Crystals of space group R3m: density, density of states near the Fermi level, formation energy and volume per atom

We compute the density, density of states near the Fermi level, formation energy and volume per atom of 9 crystals of space group R3m with PBE, using the unnamed code, and collect the results in the table.

```
crystal      density (g/cm³)  DOS within 0.2 eV of the Fermi level (states/eV per atom)  formation energy (eV/atom)  volume per atom (Å³)
Ga2SbP                  4.80                                                        0.0                       -0.21                25.294
Ga2In2Sb3As             5.30                                                        0.1                       -0.13                31.668
Ga4InBi5                6.85                                                        0.1                        0.02                34.879
Mg2HgGeO4               5.60                                                        0.2                       -1.60                14.302
SrNb3O6                 6.29                                                        0.4                       -2.18                12.207
TaNb2VC3                9.04                                                        0.5                       -0.59                11.901
HfTa2Nb2Ge5             9.74                                                        0.5                       -0.12                18.569
Ti2Ta2NbSi5             6.81                                                        0.6                       -0.25                16.841
TiAlWC                  8.18                                                        0.6                       -0.41                13.737
```

Where the formation energy is higher, the volume per atom is usually larger too. TaNb2VC3 and Mg2HgGeO4 run against this tendency: TaNb2VC3 has the higher formation energy of the two (-0.59 eV/atom against -1.60 eV/atom), yet its volume per atom, 11.901 Å³, is smaller than that of Mg2HgGeO4, 14.302 Å³. The table places Ga4InBi5 at the top in formation energy, with 0.02 eV/atom, and SrNb3O6 at the bottom, with -2.18 eV/atom. The mean formation energy reaches -0.11 eV/atom among the 3 crystals that contain gallium and -0.86 eV/atom among the rest.